**Computed density of states near the Fermi level, maximum shift of a host atom and defect formation energy for nitrogen vacancies in crystals that contain nitrogen**

Here we collect the density of states near the Fermi level, maximum shift of a host atom and defect formation energy of 10 nitrogen vacancies in crystals that contain nitrogen. Every value was calculated with PBEsol, using Quantum ESPRESSO.

```
crystal    crystal structure                                               defect  DOS within 0.4 eV of the Fermi level (states/eV per atom)  max. shift of a host atom (Å)  defect formation energy (eV)
Nb3CN2                 P-6m2                          N vacancy, cell of 23 atoms                                                       0.36                           0.02                           4.1
Zr2TiN3                P-3m1           N vacancy (next to 6 Zr), cell of 23 atoms                                                       0.39                           0.04                           3.6
ZrHfN2                P4/mmm  N vacancy (next to 2 Hf and 4 Zr), cell of 31 atoms                                                       0.34                           0.06                           3.5
HfTiN2                  Pmmn  N vacancy (next to 2 Hf and 4 Ti), cell of 31 atoms                                                       0.38                           0.11                           3.3
HfTi3N4                 R-3m           N vacancy (next to 6 Ti), cell of 31 atoms                                                       0.39                           0.08                           2.9
Ti5CN4                  C2/m            N vacancy (site 1 of 2), cell of 29 atoms                                                       0.37                           0.11                           2.8
Sc2InBiN4             P4/mmm  N vacancy (next to 2 In and 4 Sc), cell of 31 atoms                                                       0.24                           0.26                           2.5
TiMo7N8                 P3m1            N vacancy (site 3 of 4), cell of 31 atoms                                                       0.43                           0.09                           2.0
Ga2PN                   P3m1                          N vacancy, cell of 35 atoms                                                       0.15                           0.83                           1.7
Zr4N3                    R3m            N vacancy (site 3 of 3), cell of 27 atoms                                                       0.49                           0.08                          -0.5
```

Of all the crystals in the table, the N vacancy in Ga2PN has the largest maximum shift of a host atom at 0.83 Å, while the N vacancy in Nb3CN2 has the smallest maximum shift of a host atom at 0.02 Å. A larger maximum shift of a host atom mostly goes with a lower defect formation energy in this table, although the trend is not strict. Not all crystals follow this pattern. The maximum shift of a host atom is larger for the N vacancy in HfTiN2 (0.11 Å) than for the N vacancy in Zr4N3 (0.08 Å), whereas the defect formation energy of the N vacancy in HfTiN2 (3.3 eV) is higher than that of the N vacancy in Zr4N3 (-0.5 eV).

All defects here are neutral. Their energies refer to atoms exchanged with the pure elements.